Gap between filled and empty levels and maximum atomic spin moment of point defects in crystals that contain oxygen

Calculations with PBEsol+U, run in SIESTA, provide the gap between filled and empty levels and maximum atomic spin moment of the 7 point defects in crystals that contain oxygen listed below. The underlying structures are those obtained from an earlier relaxation with r2SCAN.

```
crystal,crystal structure,defect,gap between filled and empty levels (eV),max. spin moment of an atom (μB)
HfVO4,Pmn2_1,"Hf-on-V antisite, cell of 24 atoms",1.653,1.053
MgZn2O3,Imm2,25% Mn,0.731,4.544
SnO2,P4_2/mnm,"Cr-doped, cell of 24 atoms",0.606,2.217
CaTiGeO5,C2/c,"Ta-doped, cell of 32 atoms",0.517,0.662
TiO2,P6_422,16.7% F,0.329,0.486
Ba2LaTaO6,R-3,"Zr-doped, cell of 40 atoms",0.000,0.126
TiSiO4,F-43m,"Al-doped, cell of 24 atoms",0.000,0.132
```

As a rule, those crystals whose gap between filled and empty levels is larger also have a maximum atomic spin moment that is larger. An exception is the Hf-on-V antisite in HfVO4 compared with MgZn2O3 with 25% Mn. Its gap between filled and empty levels is larger: 1.653 eV versus 0.731 eV. Its maximum atomic spin moment is smaller: 1.053 μB versus 4.544 μB.